The values of volume per atom and density in this table are calculated, not measured. They come from PET-OMAD-S runs in UPET for 13 crystals of space group Cmce. Unlike the other columns, the mean atomic mass follows directly from the formula.

```
crystal   volume per atom (Å³)  mean atomic mass (u)  density (g/cm³)
Ca2PN3                  12.363                  25.5            3.428
BaSiN2                  15.023                  48.4            5.345
Cu3AgO2                 13.816                  55.1            6.620
LaSO                    19.198                  62.3            5.390
CoGe2                   13.969                  68.1            8.091
Ga                      19.083                  69.7            6.067
WS3                     23.894                  70.0            4.865
Sr3AlAs3                28.028                  73.5            4.356
Ag2Te                   22.845                 114.4            8.319
In                      28.119                 114.8            6.780
LaSb2                   29.486                 127.5            7.179
Ag2AuBi2                22.456                 166.1           12.285
Bi                      30.839                 209.0           11.253
```

Ag2AuBi2 has the highest density in the table, at 12.285 g/cm³. Ca2PN3 has the lowest, at 3.428 g/cm³. Sorting by mean atomic mass roughly sorts by density in the same direction. The match is not exact. Sr3AlAs3 has a higher mean atomic mass than Cu3AgO2, at 73.5 u against 55.1 u. Yet its density is lower, at 4.356 g/cm³ against 6.620 g/cm³. The volume per atom of Sr3AlAs3 is 28.028 Å³. For Cu3AgO2 it is 13.816 Å³. This is why Sr3AlAs3 is the less dense of the two despite its heavier atoms. Density is mean atomic mass divided by volume per atom. The mean density is 9.075 g/cm³ for the 3 crystals that contain silver. It is 6.275 g/cm³ for the remaining ones.